## Table of formation energy and lattice parameter a: crystals of space group P3m1 that contain sulfur

Below are 11 crystals of space group P3m1 that contain sulfur. Their formation energy and lattice parameter a come from vdW-DF-C09 calculations run in SIESTA. The mean atomic mass is read off the formula, so it does not depend on the calculations.

```
crystal    formation energy (eV/atom)   a (Å)  mean atomic mass (u)
ReSnSe2S2                     −0.1862  3.4997                  87.8
In4Te2SeS                     −0.4027  4.1675                 103.2
Ga4Te2SeS                     −0.4525  3.9301                  80.6
W2TeSe2S                      −0.4761  3.3205                 114.2
VWTe2SeS                      −0.4793  3.3945                 100.2
ReWSe2S2                      −0.5348  3.1993                  98.7
ReMoSe2S2                     −0.6002  3.1963                  84.0
W2SeS3                        −1.0176  3.2053                  90.5
Nb2SeS3                       −1.2967  3.3404                  60.2
HfTeS                         −1.3082  3.7473                 112.7
ZrHf2Se5S                     −1.4723  3.7251                  97.2
```

No crystal here has a lattice parameter a above that of In4Te2SeS, which is 4.1675 Å, and none has one below that of ReMoSe2S2, which is 3.1963 Å. In this table the lattice parameter a and the formation energy show no clear relation.

Whether every crystal listed here can actually be made is not something these calculations tell us. Some are known only on paper.